# Listing of band gap, formation energy and mean nearest-neighbour distance for crystals of three elements

All values below come from revPBE calculations in GPAW and give the band gap, formation energy and mean nearest-neighbour distance of 9 crystals of three elements.

```
crystal,band gap (eV),formation energy (eV/atom),mean nearest-neighbour distance (Å)
LaYO3 (P3m1),4.081,-3.2749,2.34
LiTaO3 (R-3),4.439,-2.5215,1.99
PbTiO3 (P4mm),2.034,-2.1633,2.00
ZrGeO4 (P-4m2),0.943,-2.1067,1.96
CsPbI3 (cubic perovskite),1.627,-1.0773,3.53
NaAgO (P4/mmm),0.000,-0.6478,2.22
InAlN2 (R-3m),1.602,-0.1421,2.17
NiCu2Ag (F-43m),0.000,0.1672,2.60
CdFeCo2 (Heusler),0.000,0.2393,2.60
```

Splitting the table gives a mean band gap of 2.299 eV for the 5 crystals that contain oxygen and 0.807 eV for the rest. A larger band gap mostly comes with a lower formation energy. Exceptions exist, among them LiTaO3 and LaYO3. The band gap of LiTaO3 is larger (4.439 eV versus 4.081 eV), while its formation energy is higher (-2.5215 eV/atom versus -3.2749 eV/atom).